Crystals of space group P-6m2 that contain nitrogen and their elastic constant C33, elastic constant C12 and maximum zone-centre phonon frequency without LO shift

Calculations with PET-OMat-S, carried out in UPET 0.3.1, yielded the elastic constant C33, elastic constant C12 and maximum zone-centre phonon frequency without LO shift of the 16 crystals of space group P-6m2 that contain nitrogen shown in the table.

| crystal | C33 (GPa) | C12 (GPa) | max. phonon at Γ, no LO shift (cm⁻¹) |
|---|---|---|---|
| TaV5N6 | 835 | 161.6 | 660 |
| V5W2N7 | 790 | 180.5 | 638 |
| TaNb4N5 | 759 | 184.9 | 648 |
| Ti4TaN5 | 701 | 124.8 | 616 |
| TaNb4C2N3 | 688 | 167.8 | 667 |
| TiNb2CN2 | 688 | 154.1 | 650 |
| Zr2Ta2VN5 | 675 | 135.9 | 602 |
| Cr2WN3 | 668 | 85.9 | 540 |
| TaMo5N6 | 622 | 202.6 | 579 |
| TaNb3N4 | 615 | 233.1 | 639 |
| W5Mo2N7 | 560 | 211.5 | 473 |
| HfSiN2 | 498 | 213.3 | 539 |
| Zr2Hf2CN3 | 473 | 94.1 | 530 |
| HfTi3AlN3 | 348 | 99.9 | 578 |
| ScV2IN2 | 259 | 56.4 | 493 |
| Sc2Mn2N3Cl3 | 45 | 85.5 | 567 |

A higher elastic constant C33 is in general accompanied by a higher maximum zone-centre phonon frequency without LO shift. An exception is formed by W5Mo2N7 and Sc2Mn2N3Cl3: W5Mo2N7 has the higher elastic constant C33 (560 GPa against 45 GPa), yet its maximum zone-centre phonon frequency without LO shift is lower (473 cm⁻¹ against 567 cm⁻¹). Values of elastic constant C33 extend from 45 GPa, calculated for Sc2Mn2N3Cl3, up to 835 GPa, calculated for TaV5N6.